This entry records change in volume per atom, distance to the site's neighbours and maximum gap near the Fermi level for 9 point defects in crystals that contain cadmium. None of the values are measured: each comes from a PBEsol calculation in VASP 6.6.1.

| crystal | crystal structure | defect | change in volume (%) | mean distance to neighbours (Å) | max. gap near the Fermi level (eV) |
|---|---|---|---|---|---|
| Cd4Se3S | R3m | Bi-doped, cell of 32 atoms | 1.74 | 2.8007 | 0.73 |
| CdTe | zinc blende | Mg-doped, cell of 32 atoms | −0.11 | 2.7875 | 0.75 |
| Cd6Se5S | Cm | 10% Cl | 1.49 | 2.7676 | 0.52 |
| ZnCd3Se2S2 | Pm | 16.7% In, +1.2% biaxial strain in the (001) plane | 0.82 | 2.6337 | 0.39 |
| Al2CdS4 | spinel | 25% Mg | 2.26 | 2.5394 | 2.05 |
| MgIn4CdO8 | F-43m | 12.5% F | 3.91 | 2.3772 | 0.97 |
| BeCd3SeS3 | R3m | As-doped, cell of 32 atoms | −0.09 | 2.2406 | 1.05 |
| HfCdO3 | R3c | In-doped, cell of 30 atoms | 1.03 | 2.1641 | 2.28 |
| Mg3CdF8 | C2/m | 12.5% O | 0.79 | 2.0791 | 3.44 |

Of the crystals listed, Bi-doped Cd4Se3S has the largest distance to the site's neighbours, at 2.8007 Å, whilst Mg3CdF8 with 12.5% O has the smallest, at 2.0791 Å. Where the distance to the site's neighbours is larger, the maximum gap near the Fermi level is mostly smaller, though not in every case. It does not hold for Bi-doped Cd4Se3S against ZnCd3Se2S2 with 16.7% In: distance to the site's neighbours 2.8007 Å against 2.6337 Å, but maximum gap near the Fermi level 0.73 eV against 0.39 eV, so the maximum gap near the Fermi level of Bi-doped Cd4Se3S is larger. Averaged over the 5 crystals that contain sulfur, the distance to the site's neighbours is 2.5964 Å. For the remainder the average is 2.3520 Å.